Values of elastic constant C12, entropy at 298 K, transverse speed of sound and Grüneisen parameter for crystals that contain ruthenium

Listed here are 11 crystals that contain ruthenium together with their elastic constant C12, entropy at 298 K, transverse speed of sound and Grüneisen parameter. All values were obtained from PET-OMAD-S calculations carried out in UPET.

| crystal | C12 (GPa) | entropy at 298 K (J/(K·mol of atoms)) | transverse speed of sound (km/s) | Grüneisen parameter at 300 K |
|---|---|---|---|---|
| NbAlRu2 (Heusler) | 143.53 | 25.6 | 3.67 | 1.70 |
| PtRu3 (Cu3Au type) | 194.09 | 31.5 | 3.65 | 2.51 |
| Al2NiRu (Heusler) | 143.75 | 23.8 | 3.55 | 1.80 |
| NiRu3 (P-6m2) | 187.83 | 28.0 | 3.48 | 2.05 |
| V2RuW (Heusler) | 157.83 | 27.1 | 3.17 | 1.63 |
| RuMoSi (half-Heusler) | 186.22 | 25.2 | 3.10 | 1.88 |
| LaRu3B2 (P6/mmm) | 188.56 | 28.2 | 2.87 | 2.24 |
| Sr2RuH6 (Fm-3m) | 24.24 | 14.8 | 2.61 | 1.38 |
| Ru2P (antifluorite) | 118.64 | 26.8 | 2.58 | 1.89 |
| TaRuSb (half-Heusler) | 153.96 | 34.2 | 2.23 | 1.23 |
| Ba2RuH6 (Fm-3m) | 25.51 | 16.9 | 1.99 | 1.36 |

In most cases, a crystal with a higher elastic constant C12 than another also has the higher entropy at 298 K of the two. Compared with TaRuSb, NiRu3 has a higher elastic constant C12 (187.83 GPa versus 153.96 GPa) but a lower entropy at 298 K (28.0 J/(K·mol of atoms) versus 34.2 J/(K·mol of atoms)), contrary to the general pattern. Values of the elastic constant C12 extend from 194.09 GPa in the case of PtRu3 to 24.24 GPa in the case of Sr2RuH6.